**The volume per atom and density of crystals that contain titanium**

For 12 crystals that contain titanium, the volume per atom and density come from calculations with PET-MAD-S 1.6 in UPET. The table collects them.

```
crystal	volume per atom (Å³)	density (g/cm³)
HfTiO4 (F-43m)	26.899	2.99
Ti3P2S3 (P-62m)	17.073	3.67
ZrHfTi2S8 (P422)	19.637	4.38
SrTi2PbS6 (P4/mmm)	21.705	4.46
Ti2TaAl12Mo (P4/mmm)	15.389	4.70
Sr2ZrTiO6 (I4/m)	12.882	5.29
TiAg4Se2S2 (P-42_1m)	23.376	5.54
HfTi3O8 (P2/m)	10.925	5.70
Ti3Sb (Pm-3n)	17.578	6.27
TiRh (P4/mmm)	14.834	8.44
Hf2Ti3N5 (R-3m)	10.416	9.10
Hf3TiO8 (P4/mmm)	10.385	9.48
```

At the top of the range in volume per atom is HfTiO4, with 26.899 Å³. At the bottom is Hf3TiO8, with 10.385 Å³. Crystals with a larger volume per atom mostly have a lower density. Compare TiAg4Se2S2 with Ti3P2S3. The volume per atom is 23.376 Å³ for TiAg4Se2S2 and 17.073 Å³ for Ti3P2S3. The density is 5.54 g/cm³ for TiAg4Se2S2 and 3.67 g/cm³ for Ti3P2S3, so it is higher for the crystal with the larger volume per atom. The mean atomic mass of TiAg4Se2S2 is 77.9 u. For Ti3P2S3 it is 37.7 u. This higher mass makes TiAg4Se2S2 the denser crystal, despite its larger volume per atom. Likewise, Ti3Sb and Sr2ZrTiO6 run against the tendency. For Ti3Sb, the volume per atom is 17.578 Å³ and the density is 6.27 g/cm³. For Sr2ZrTiO6, the values are 12.882 Å³ and 5.29 g/cm³. So Ti3Sb has the larger volume per atom but the higher density. The volume per atom is larger for Ti3Sb than for Sr2ZrTiO6. Still, Ti3Sb is the denser of the two. The reason is the mean atomic mass, which is 66.3 u for Ti3Sb and 41.0 u for Sr2ZrTiO6. The mean volume per atom is 20.448 Å³ for the 4 crystals that contain sulfur, and 14.913 Å³ for the others.